Results for crystals with the cubic perovskite structure: density and volume per atom

For 10 crystals with the cubic perovskite structure, I calculated the density and volume per atom with r2SCAN+rVV10 in VASP 6.6.1, and the results are in the table below. As for the mean atomic mass, that is taken from the formula rather than calculated.

| crystal | mean atomic mass (u) | density (g/cm³) | volume per atom (Å³) |
|---|---|---|---|
| SiAsP3 | 39.2 | 3.228 | 20.2 |
| KMgF3 | 24.1 | 3.243 | 12.3 |
| NaSnI3 | 104.5 | 3.717 | 46.7 |
| KZnF3 | 32.3 | 4.100 | 13.1 |
| MgPbS3 | 65.5 | 4.132 | 26.3 |
| CaAgI3 | 105.7 | 4.719 | 37.2 |
| NaHgI3 | 120.9 | 4.856 | 41.3 |
| CaCuI3 | 96.9 | 4.972 | 32.4 |
| BaZrO3 | 55.3 | 6.185 | 14.8 |
| PtTeSe3 | 111.9 | 7.825 | 23.8 |

Crystals with a higher mean atomic mass mostly have a larger volume per atom as well, though not in every case. PtTeSe3 doesn't follow this. Its mean atomic mass is higher than that of NaSnI3 (111.9 u against 104.5 u), yet its volume per atom, 23.8 Å³, is smaller than the 46.7 Å³ of NaSnI3. In terms of volume per atom, the range runs from 12.3 Å³ for KMgF3 up to 46.7 Å³ for NaSnI3.